### Volume per atom, formation energy and net spin moment per atom for a set of crystals of three elements

Values of volume per atom, formation energy and net spin moment per atom were computed with PBE+U in VASP for 8 crystals of three elements. They are listed below. Unlike the other columns, the mean atomic mass is not calculated but taken from the formula.

```
crystal    structure  volume per atom (Å³)  formation energy (eV/atom)  mean atomic mass (u)  net moment per atom (μB)
Na5VO5          C2/c                 13.62                      -2.012                    22                      0.00
Na3Ni2F7      I4/mmm                 12.97                      -2.632                    27                      0.00
CoRh3O6         Amm2                 11.15                      -1.201                    46                      0.26
La8Co4O17         C2                 13.45                      -3.044                    56                      0.34
EuMnSe2         Pnma                 29.20                      -1.417                    91                      0.00
Eu3SiGe         Cmmm                 30.19                      -0.465                   111                      4.45
EuPd2Sn2      P4/nmm                 23.61                      -0.708                   120                      1.43
Gd4CuSn8        Pmm2                 26.09                      -0.527                   126                      2.20
```

The net spin moment per atom and the mean atomic mass tend to increase together: crystals with a larger net spin moment per atom mostly have a higher mean atomic mass. The trend is broken by CoRh3O6 and EuMnSe2. With 0.26 μB, CoRh3O6 has a larger net spin moment per atom than EuMnSe2 with 0.00 μB, but the mean atomic mass of CoRh3O6 (46 u) is lower than that of EuMnSe2 (91 u). Separating the 3 crystals that contain oxygen from the others gives mean net spin moments per atom of 0.20 μB and 1.62 μB, respectively.